We calculated the minimum direct gaps of 11 crystals that contain potassium. The method was LDA (VWN). The program was FLEUR MaX-R8.1. The results are collected in the table below. The structures used here were not relaxed with the same method. They were relaxed beforehand with PBE. The average atomic mass is given for reference. It follows from the formula of each crystal.

```
crystal,minimum direct gap (eV),mean atomic mass (u)
KYF4 (R-3m),6.82,34
K3BrCl2 (P-3m1),4.29,45
KCdF3 (cubic perovskite),4.22,42
K2BrCl (R-3m),4.06,48
KScO2 (R-3m),3.97,29
KNbO3 (R3m),3.29,36
KNbO3 (Amm2),3.03,36
KAgIBr (R3m),1.92,88
KBiS2 (R-3m),1.62,78
KHfAsCl2 (P-6m2),0.97,73
KHgBr3 (R3c),0.32,96
```

The minimum direct gap and the mean atomic mass tend to move in opposite directions. Where the minimum direct gap is larger, the mean atomic mass is usually lower. A few crystals may not follow this. The trend has exceptions, and K3BrCl2 and KScO2 are one example. K3BrCl2 has a larger minimum direct gap than KScO2 (4.29 eV versus 3.97 eV). Still, the mean atomic mass of K3BrCl2 is higher (45 u versus 29 u). K2BrCl and KNbO3 (Amm2) give a further exception. Look first at the minimum direct gap. K2BrCl has 4.06 eV, and KNbO3 (Amm2) has 3.03 eV. Now look at the mean atomic mass. K2BrCl has 48 u, and KNbO3 (Amm2) has 36 u. So the mean atomic mass of K2BrCl is higher, even though its minimum direct gap is larger. Which crystal has the largest minimum direct gap? The answer is KYF4, with 6.82 eV. The smallest minimum direct gap is found for KHgBr3, with 0.32 eV.